**The Debye temperature, minimum optical phonon frequency, elastic constant C44 and elastic constant C11 of crystals of four elements**

The Debye temperature, minimum optical phonon frequency, elastic constant C44 and elastic constant C11 of 11 crystals of four elements were computed with Stillinger-Weber. LAMMPS was used for all runs, and the table shows the results.

```json
[
  {"crystal": "Zn2CdHg3Se6 (P3m1)", "elastic Debye temperature (K)": 203, "min. optical phonon at Γ (cm⁻¹)": 23, "C44 (GPa)": 18, "C11 (GPa)": 96.35},
  {"crystal": "Cd5Hg3SeS7 (P3m1)", "elastic Debye temperature (K)": 264, "min. optical phonon at Γ (cm⁻¹)": 26, "C44 (GPa)": 30, "C11 (GPa)": 109.02},
  {"crystal": "Zn6Cd2SeS7 (P3m1)", "elastic Debye temperature (K)": 326, "min. optical phonon at Γ (cm⁻¹)": 31, "C44 (GPa)": 27, "C11 (GPa)": 132.02},
  {"crystal": "Zn3Cd2Te2Se3 (R3m)", "elastic Debye temperature (K)": 240, "min. optical phonon at Γ (cm⁻¹)": 34, "C44 (GPa)": 23, "C11 (GPa)": 100.95},
  {"crystal": "ZnHg2Te2S (P3m1)", "elastic Debye temperature (K)": 170, "min. optical phonon at Γ (cm⁻¹)": 36, "C44 (GPa)": 18, "C11 (GPa)": 72.42},
  {"crystal": "ZnCd3Te3Se (R3m)", "elastic Debye temperature (K)": 207, "min. optical phonon at Γ (cm⁻¹)": 38, "C44 (GPa)": 19, "C11 (GPa)": 82.41},
  {"crystal": "Zn3CdTe3Se (P3m1)", "elastic Debye temperature (K)": 216, "min. optical phonon at Γ (cm⁻¹)": 41, "C44 (GPa)": 21, "C11 (GPa)": 81.56},
  {"crystal": "ZnCd3Te2Se2 (P3m1)", "elastic Debye temperature (K)": 221, "min. optical phonon at Γ (cm⁻¹)": 41, "C44 (GPa)": 22, "C11 (GPa)": 83.51},
  {"crystal": "ZnHg4Te4Se (I-4)", "elastic Debye temperature (K)": 153, "min. optical phonon at Γ (cm⁻¹)": 53, "C44 (GPa)": 19, "C11 (GPa)": 64.89},
  {"crystal": "Zn2HgSe2S (I-4m2)", "elastic Debye temperature (K)": 245, "min. optical phonon at Γ (cm⁻¹)": 74, "C44 (GPa)": 35, "C11 (GPa)": 99.03},
  {"crystal": "ZnCd5SeS5 (P31m)", "elastic Debye temperature (K)": 323, "min. optical phonon at Γ (cm⁻¹)": 94, "C44 (GPa)": 37, "C11 (GPa)": 118.07}
]
```

As a tendency, the Debye temperature is higher in crystals whose elastic constant C44 is higher. Compare ZnHg4Te4Se with Zn2CdHg3Se6. The elastic constant C44 is 19 GPa for ZnHg4Te4Se and 18 GPa for Zn2CdHg3Se6. The Debye temperature is 153 K for ZnHg4Te4Se and 203 K for Zn2CdHg3Se6, so it is lower for the crystal with the higher elastic constant C44. Zn2HgSe2S and Zn6Cd2SeS7 form one more exception. The elastic constant C44 is higher for Zn2HgSe2S (35 GPa) than for Zn6Cd2SeS7 (27 GPa). The Debye temperature, however, is lower for Zn2HgSe2S. It is 245 K, compared with 326 K for Zn6Cd2SeS7.